Work function, mean nearest-neighbour distance and surface energy for films with (11-20) faces

Below are 10 films with (11-20) faces with their work function, mean nearest-neighbour distance and surface energy. All values are calculated: PBE, run in GPAW.

<table>
<tr><th>crystal</th><th>crystal structure</th><th>film</th><th>work function (eV)</th><th>mean nearest-neighbour distance (Å)</th><th>surface energy (J/m²)</th></tr>
<tr><td>GaAs(11-20)</td><td>NiAs type</td><td>3.8 Å</td><td>5.4</td><td>2.63</td><td>0.17</td></tr>
<tr><td>PtTeSe(11-20)</td><td>P3m1</td><td>5.9 Å</td><td>5.2</td><td>2.54</td><td>0.67</td></tr>
<tr><td>BeGeAs2(11-20)</td><td>R3m</td><td>5.8 Å</td><td>5.3</td><td>2.30</td><td>0.73</td></tr>
<tr><td>SiGe2C(11-20)</td><td>P3m1</td><td>5.4 Å</td><td>5.0</td><td>2.08</td><td>0.83</td></tr>
<tr><td>CaGa2(11-20)</td><td>P6/mmm</td><td>6.5 Å</td><td>3.9</td><td>2.79</td><td>0.94</td></tr>
<tr><td>HfGa(11-20)</td><td>WC type</td><td>10.9 Å</td><td>3.2</td><td>2.87</td><td>1.31</td></tr>
<tr><td>LiHfGa(11-20)</td><td>P-6m2</td><td>6.6 Å</td><td>4.0</td><td>2.63</td><td>1.38</td></tr>
<tr><td>Hf(11-20)</td><td>hcp</td><td>8.0 Å</td><td>3.2</td><td>3.03</td><td>1.85</td></tr>
<tr><td>TiTaSi2(11-20)</td><td>R-3m</td><td>5.4 Å</td><td>4.4</td><td>2.51</td><td>1.87</td></tr>
<tr><td>TaCu(11-20)</td><td>WC type</td><td>5.6 Å</td><td>3.7</td><td>2.59</td><td>1.93</td></tr>
</table>

The work function and the surface energy tend to move in opposite directions here. TiTaSi2(11-20) and HfGa(11-20) go against this. TiTaSi2(11-20) has the larger work function (4.4 eV against 3.2 eV), yet its surface energy is higher: 1.87 J/m² against 1.31 J/m². The surface energy ranges from 0.17 J/m² for GaAs(11-20) to 1.93 J/m² for TaCu(11-20).